Table of minimum direct gap and electron affinity for films with (110) faces that contain iodine

For 9 films with (110) faces that contain iodine we computed the minimum direct gap and electron affinity with PBE in GPAW 26.7.0, and the results are collected in the table.

```
crystal,crystal structure,film,minimum direct gap (eV),electron affinity (eV)
Li5H2I3(110),–,"11 Å, H at the surface",2.711,1.359
CsK2I3(110),–,"10 Å, K at the surface",2.867,2.336
KI(110),CsCl type,9.2 Å,2.983,2.000
CsTlICl(110),P4mm,14.1 Å,3.013,2.017
NaI(110),rock salt,11.3 Å,3.134,2.469
Li5I3Br2(110),–,"11 Å, Br at the surface",3.261,2.025
CsRbI2(110),–,"11 Å, Rb at the surface",3.343,1.945
K2IBr(110),P4/mmm,5.9 Å,3.378,1.905
LiI(110),–,"11 Å, I at the surface",3.599,2.184
```

We looked for a trend between the electron affinity and the minimum direct gap here and found none worth stating.